### Computed density of states near the Fermi level and density for crystals that contain cobalt

I calculated the density of states near the Fermi level and density of 14 crystals that contain cobalt with PBEsol in GPAW 26.7.0 and list the results in the table below. Note on the mass column: these values follow from the formulas and were not computed.

```
crystal,structure,DOS within 0.2 eV of the Fermi level (states/eV per atom),density (g/cm³),mean atomic mass (u)
InCo4Bi,P-6m2,1.7,11.069,93
NbCo4W,F-43m,1.7,11.835,85
Co3Mo3SiGe2,P-6,1.3,9.133,71
Co2NiCu,I4/mmm,1.2,9.304,60
FeCo2Ni4Pd,P-4m2,1.1,9.606,64
CoRu,P-3m1,1.0,11.023,80
VCoGe,P6_3/mmc,1.0,8.299,61
AlCoCu,P3m1,0.9,6.879,50
In3CoAu2,P3m1,0.7,11.429,133
KNaCoF4,I4mm,0.7,3.314,28
NbFeCo3Cu3,P-4m2,0.6,9.241,65
Co2AsP,Pmc2_1,0.6,7.690,56
Ga3Co,P4/mmm,0.5,7.619,67
CoNi3Si4,R3,0.3,6.558,43
```

In terms of density, NbCo4W (11.835 g/cm³) and KNaCoF4 (3.314 g/cm³) mark the two ends of the set. In general, the density is higher where the mean atomic mass is higher, although the trend is not strict. An exception: Ga3Co has a higher mean atomic mass than Co2NiCu (67 u against 60 u), yet its density of 7.619 g/cm³ is lower than the 9.304 g/cm³ of Co2NiCu. For Ga3Co, the volume per atom is 14.6 Å³, compared with 10.7 Å³ for Co2NiCu. As density is mean atomic mass over volume per atom, this larger volume explains why Ga3Co is the less dense crystal even though its atoms are heavier. Co3Mo3SiGe2 and FeCo2Ni4Pd form a further counterexample. Here Co3Mo3SiGe2 has the higher mean atomic mass, 71 u compared with 64 u for FeCo2Ni4Pd, whereas its density, 9.133 g/cm³, is lower than the 9.606 g/cm³ found for FeCo2Ni4Pd. Although the atoms of Co3Mo3SiGe2 are heavier, it is the less dense of the two, because they take up more room: 12.9 Å³ per atom against 11.1 Å³ for FeCo2Ni4Pd. Since density is the mean atomic mass divided by the volume per atom, this larger volume fully accounts for the result.